This memo reports bulk modulus and elastic constant C33 for 11 crystals of space group P-6m2. All values come from optB88-vdW calculations in CP2K.

| crystal | bulk modulus (GPa) | C33 (GPa) |
|---|---|---|
| NbWMo2S8 | 61 | 61.4 |
| WMo3Te8 | 37 | 40.3 |
| TaReS4 | 59 | 73.1 |
| InSe | 26 | 31.3 |
| GaInSe2 | 29 | 46.2 |
| WMoTe2Se2 | 42 | 43.5 |
| NbMoN2 | 324 | 695.6 |
| ZrWTe2S2 | 42 | 51.5 |
| B2PN | 90 | 34.1 |
| GaInS2 | 29 | 32.0 |
| ReWSe2S2 | 49 | 50.4 |

In general, where the bulk modulus is higher, the elastic constant C33 is higher too. B2PN and ZrWTe2S2 go the other way. B2PN has the higher bulk modulus, 90 GPa against 42 GPa, and still its elastic constant C33 is lower, 34.1 GPa against 51.5 GPa.